Results for point defects in crystals that contain palladium: change in volume per atom and distance to the site's neighbours

The table lists the change in volume per atom and distance to the site's neighbours of 13 point defects in crystals that contain palladium, calculated with PBE in VASP.

| crystal | crystal structure | defect | change in volume (%) | mean distance to neighbours (Å) |
|---|---|---|---|---|
| PdPb2 | I4/mcm | Ni-doped, cell of 24 atoms | -0.969 | 2.945 |
| FePd3 | Cu3Au type | 12.5% Mn | 0.205 | 2.769 |
| PdS | P4_2/m | 12.5% Au | 1.524 | 2.397 |
| NiPd2Pt5Si8 | Pm | 12.5% Ga | 0.818 | 2.637 |
| HfPd3 | P6_3/mmc | 25% Ta | -0.736 | 2.811 |
| MgPd3 | I4/mmm | 8.33% Cd | 2.041 | 2.833 |
| Ti2ZnPd | P4mm | In-doped, cell of 32 atoms | 1.546 | 2.961 |
| CaPd2 | cubic Laves | Cd-doped, cell of 24 atoms | 1.731 | 2.746 |
| PdPtSi | half-Heusler | Ni-doped, cell of 24 atoms | -1.113 | 2.420 |
| SrZnPdSi2 | I-4m2 | In-doped, cell of 25 atoms | 1.869 | 2.670 |
| SrZrGa4Pd4 | P4mm | Pt-doped, cell of 30 atoms | -0.002 | 2.588 |
| Cs4PdPtC4 | P-3m1 | 8.33% Ba | -2.091 | 3.737 |
| PdSi | Pnma | 6.25% Ga | 0.389 | 2.649 |

Within this set, the distance to the site's neighbours cannot be inferred from the change in volume per atom, as no clear relation between them is seen. Although the change in volume per atom is almost equal for PdS with 12.5% Au and In-doped Ti2ZnPd (1.524 % against 1.546 %), the distance to the site's neighbours differs clearly, at 2.397 Å and 2.961 Å.